### Electron affinity, surface energy, minimum direct gap and mean nearest-neighbour distance of films with (001) faces

Calculated with PBEsol in CP2K 2026.2: electron affinity, surface energy, minimum direct gap and mean nearest-neighbour distance of 9 films with (001) faces.

| crystal | crystal structure | film | electron affinity (eV) | surface energy (J/m²) | minimum direct gap (eV) | mean nearest-neighbour distance (Å) |
|---|---|---|---|---|---|---|
| SnO2(001) | Pa-3 | 5.2 Å | 6.53 | 1.47 | 0.9 | 2.0455 |
| PbTe(001) | rock salt | 6.6 Å | 3.16 | 0.20 | 1.0 | 3.0301 |
| Hf3TiO8(001) | Immm | 10.0 Å | 5.48 | 1.15 | 1.7 | 1.9670 |
| TiO2(001) | I4_1/amd | 14.3 Å | 4.91 | 1.21 | 1.7 | 1.9320 |
| ZrTiO4(001) | P2_1 | 15.3 Å | 1.31 | 2.61 | 2.5 | 1.9402 |
| HfO2(001) | I4_1/amd | 10.5 Å | 2.37 | 1.39 | 3.8 | 2.0436 |
| LaNbO4(001) | I4_1/a | 8.8 Å | 2.99 | 0.76 | 3.9 | 1.9566 |
| NaF(001) | rock salt | 7.0 Å | 1.01 | 0.32 | 5.7 | 2.3303 |
| MgF2(001) | rutile | 13.7 Å | 1.82 | 1.14 | 5.9 | 1.9707 |

- The minimum direct gap ranges from 0.9 eV for SnO2(001) to 5.9 eV for MgF2(001).
- Crystals with a larger minimum direct gap mostly have a smaller electron affinity.
- Against the trend, LaNbO4(001) has a larger minimum direct gap than ZrTiO4(001), 3.9 eV against 2.5 eV, and an electron affinity that is larger, 2.99 eV against 1.31 eV.
- Averaged over the 6 crystals that contain oxygen, the minimum direct gap comes to 2.4 eV. Over the others it comes to 4.2 eV.